For 8 crystals of space group R3m, the mean nearest-neighbour distance and band gap given below were obtained from HSE06 calculations carried out in the unnamed code. No calculation is needed for the mean atomic mass, which follows from the composition given by the formula.

```
crystal    mean nearest-neighbour distance (Å)  band gap (eV)  mean atomic mass (u)
Hg5Te2Se3                                2.704            0.0                 149.5
BiSb7                                    2.913            0.0                 132.7
HgO                                      2.227            0.0                 108.3
GaCdSbTe                                 2.711            0.6                 107.9
Cd5Te2Se3                                2.694            1.0                 105.4
ZnInAsTe                                 2.554            0.9                  95.7
Zn5Te2Se3                                2.504            1.5                  81.9
AlGaIn2N4                                1.970            1.6                  47.8
```

The band gap decreases steadily along the series Zn5Te2Se3 1.5 eV, Cd5Te2Se3 1.0 eV, Hg5Te2Se3 0.0 eV, which descends one group of the periodic table. A higher mean atomic mass is, for most entries, accompanied by a smaller band gap. Compared with ZnInAsTe, Cd5Te2Se3 combines a higher mean atomic mass (105.4 u versus 95.7 u) with a larger band gap (1.0 eV versus 0.9 eV), contrary to the tendency stated above.